For 14 zirconium-doped crystals we computed the density of states near the Fermi level and substitution energy with PBE in VASP, and the results are collected in the table.

```
crystal   crystal structure                             defect  DOS within 0.4 eV of the Fermi level (states/eV per atom)  substitution energy (eV)
HfTi2N3               P-3m1         Zr-doped, cell of 24 atoms                                                      0.381                      0.13
WMoN2              P6_3/mmc         Zr-doped, cell of 32 atoms                                                      0.404                     −2.69
HfTi2CN2               P3m1         Zr-doped, cell of 24 atoms                                                      0.362                      0.22
TiAlO3                  R-3         Zr-doped, cell of 40 atoms                                                      0.242                     −0.29
NbMoN2                 P3m1         Zr-doped, cell of 32 atoms                                                      0.322                     −0.65
Hf3TiN4               Pm-3m         Zr-doped, cell of 32 atoms                                                      0.355                     −0.14
Ti2Si3Ge                 C2         Zr-doped, cell of 36 atoms                                                      0.363                      0.12
HfMoC2                P-3m1         Zr-doped, cell of 36 atoms                                                      0.413                      0.26
ScHf3              P6_3/mmc         Zr-doped, cell of 24 atoms                                                      0.903                     −0.02
TiTaNbC3               P3m1         Zr-doped, cell of 24 atoms                                                      0.332                      0.20
HfTaNbC3              P-3m1         Zr-doped, cell of 36 atoms                                                      0.278                      0.23
TiSe2                     –  Zr-doped, sheet, cell of 36 atoms                                                      0.260                     −0.53
Ta                      bcc         Zr-doped, cell of 32 atoms                                                      1.317                      0.51
SrGa2H2               P-3m1         Zr-doped, cell of 40 atoms                                                      0.155                      2.70
```

The density of states near the Fermi level spans the range from 0.155 states/eV per atom for Zr-doped SrGa2H2 to 1.317 states/eV per atom for Zr-doped Ta. The substitution energy does not follow the density of states near the Fermi level in any clear way across these crystals.

The defects are neutral, and their energies refer to atoms exchanged with the pure elements.